**Elastic constant C12, transverse speed of sound, elastic constant C44 and elastic constant C13 of crystals that contain mercury**

For 16 crystals that contain mercury I give here the elastic constant C12, transverse speed of sound, elastic constant C44 and elastic constant C13. The values come from my own calculations with PET-OMat-S, run in UPET.

| crystal | structure | C12 (GPa) | transverse speed of sound (km/s) | C44 (GPa) | C13 (GPa) |
|---|---|---|---|---|---|
| HgP2 | P4_32_12 | 37 | 2.15 | 30.98 | 40.6 |
| Hg5Te2S3 | R3m | 32 | 1.37 | 12.27 | 27.4 |
| GaAgHg2Se4 | I-42m | 39 | 1.54 | 22.34 | 38.7 |
| Hg2SeS | I-42d | 39 | 1.45 | 23.74 | 38.8 |
| Cd3Hg3TeS5 | P3m1 | 38 | 1.59 | 13.75 | 32.8 |
| HgCdTe2 | P3m1 | 26 | 1.43 | 11.13 | 17.8 |
| Hg5TeSeS3 | R3m | 33 | 1.36 | 11.96 | 29.4 |
| NaHgCl2 | P4/mmm | 18 | 1.02 | 7.17 | 25.6 |
| MgZn2Hg2Te5 | I-4m2 | 17 | 1.62 | 21.98 | 30.1 |
| HgTe | wurtzite | 26 | 1.34 | 11.38 | 18.1 |
| Ga2HgTe4 | I-4 | 17 | 1.60 | 21.38 | 20.4 |
| Ni2HgSi | P4/mmm | 124 | 1.92 | 35.12 | 97.8 |
| Cd2HgSe2S | P3m1 | 35 | 1.62 | 13.62 | 30.5 |
| Cu2HgGeTe4 | I-42m | 39 | 1.70 | 25.93 | 37.9 |
| Cd4HgTe4Se | R3m | 26 | 1.53 | 12.04 | 22.6 |
| Be4HgTe5 | I-4 | 31 | 2.26 | 38.68 | 37.8 |

I find the highest transverse speed of sound for Be4HgTe5 and the lowest for NaHgCl2, at 2.26 km/s and 1.02 km/s respectively. I see a general tendency for the transverse speed of sound to be higher in crystals whose elastic constant C44 is higher. Compare Hg2SeS and Cd2HgSe2S. Although the elastic constant C44 of Hg2SeS (23.74 GPa) is higher than that of Cd2HgSe2S (13.62 GPa), the transverse speed of sound of Hg2SeS (1.45 km/s) is lower than that of Cd2HgSe2S (1.62 km/s).